**C-axis product of resistivity and mean free path, Drude plasma energy and volume per atom for a set of crystals that contain copper**

We computed the c-axis product of resistivity and mean free path, Drude plasma energy and volume per atom of 13 crystals that contain copper with r2SCAN in the unnamed code. The values are listed below.

| crystal | structure | c-axis product of resistivity and mean free path (×10⁻¹⁶ Ω m²) | Drude plasma energy (eV) | volume per atom (Å³) |
|---|---|---|---|---|
| Cu2Mo | P6/mmm | 5.73 | 5.50 | 12.8 |
| CuRu | WC type | 6.28 | 7.36 | 12.8 |
| Cu5Ag | P4/mmm | 7.84 | 8.74 | 12.5 |
| InCuAg2 | P-6m2 | 9.81 | 7.59 | 17.5 |
| Ga2Cu3Ag | P3m1 | 9.99 | 8.28 | 13.9 |
| TiCu2Mo | P-6m2 | 10.40 | 5.26 | 13.9 |
| Cu2Pt | CdI2 type | 11.09 | 7.38 | 13.0 |
| NiCu3 | P-6m2 | 11.18 | 6.56 | 11.1 |
| La2CuAu | P4/mmm | 14.06 | 5.10 | 25.6 |
| AlCuPt2 | P4/mmm | 15.37 | 4.36 | 13.8 |
| La2CuAg | P4/mmm | 15.47 | 4.64 | 25.9 |
| CuAuPdSn2 | P3m1 | 19.49 | 6.02 | 19.0 |
| BaCuSn3 | I4mm | 81.14 | 4.67 | 26.9 |

Among the crystals in the table, BaCuSn3 has the largest c-axis product of resistivity and mean free path (81.14 ×10⁻¹⁶ Ω m²) and Cu2Mo has the smallest c-axis product of resistivity and mean free path (5.73 ×10⁻¹⁶ Ω m²). In most cases, a larger c-axis product of resistivity and mean free path goes together with a larger volume per atom.

A comparison of NiCu3 with InCuAg2 runs against this tendency: NiCu3 has a larger c-axis product of resistivity and mean free path (11.18 ×10⁻¹⁶ Ω m² against 9.81 ×10⁻¹⁶ Ω m²), and yet its volume per atom, 11.1 Å³, is smaller than the 17.5 Å³ of InCuAg2. The c-axis product of resistivity and mean free path hardly distinguishes AlCuPt2 (15.37 ×10⁻¹⁶ Ω m²) from La2CuAg (15.47 ×10⁻¹⁶ Ω m²), but the volume per atom does: 13.8 Å³ against 25.9 Å³.